### Results for crystals of two elements: Drude plasma energy, elastic constant C44 and Young's modulus

We calculate the Drude plasma energy, elastic constant C44 and Young's modulus of 10 crystals of two elements with PBEsol, using GPAW 26.7.0, and collect the values in the table below.

| crystal | structure | Drude plasma energy (eV) | C44 (GPa) | Young's modulus (GPa) |
|---|---|---|---|---|
| ZrC | rock salt | 3.17 | 157.0 | 417.18 |
| TiPd3 | Cu3Au type | 2.63 | 127.5 | 260.12 |
| FeRh | CsCl type | 5.82 | 124.9 | 228.39 |
| CuPd | CsCl type | 5.93 | 104.7 | 143.18 |
| TiCu | P4/mmm | 6.49 | 89.3 | 81.49 |
| Al2Ir | P4/mmm | 6.67 | 64.0 | 194.62 |
| YAs | rock salt | 2.55 | 38.6 | 133.80 |
| LaHg | CsCl type | 4.83 | 26.9 | 45.77 |
| PdTe | NiAs type | 5.90 | 20.9 | 66.28 |
| LaSe | rock salt | 5.56 | 16.2 | 90.24 |

YAs marks the lower end of the Drude plasma energy values with 2.55 eV, and Al2Ir the upper end with 6.67 eV. In this table, the Drude plasma energy and the Young's modulus show no clear relation. A close match in Drude plasma energy (5.82 eV for FeRh, 5.90 eV for PdTe) comes with a clear difference in Young's modulus (228.39 GPa for FeRh, 66.28 GPa for PdTe).